# The electron affinity and minimum direct gap of films that contain aluminium

The table covers 9 films that contain aluminium. Its columns give the electron affinity and minimum direct gap, as calculated with PBE in CP2K 2026.2. All structures were first relaxed with LDA. The values were then calculated on these structures.

| crystal | crystal structure | film | electron affinity (eV) | minimum direct gap (eV) |
|---|---|---|---|---|
| Al5SbAs3P(11-20) | R3m | 8.1 Å | 4.3 | 1.2 |
| NbAlO4(010) | Cmmm | 6.5 Å | 4.3 | 2.9 |
| Al2AsP(11-20) | P3m1 | 7.8 Å | 4.0 | 1.8 |
| Al2InBSb4(11-20) | R3m | 4.2 Å | 3.7 | 1.3 |
| Ga3AlN4(010) | Cm | 6.3 Å | 3.6 | 2.2 |
| AlN(10-10) | wurtzite | 5.4 Å | 3.0 | 2.8 |
| Al2CO(11-20) | P-6m2 | 5.1 Å | 2.8 | 2.6 |
| YAlO3(11-20) | P3m1 | 5.0 Å | 2.5 | 3.6 |
| LuScAl2N4(110) | – | 8 Å, Lu at the surface | 1.5 | 0.7 |

Of the crystals in the table, YAlO3(11-20) has the largest minimum direct gap, at 3.6 eV. LuScAl2N4(110) has the smallest, at 0.7 eV. In this table, the minimum direct gap and the electron affinity show no clear relation.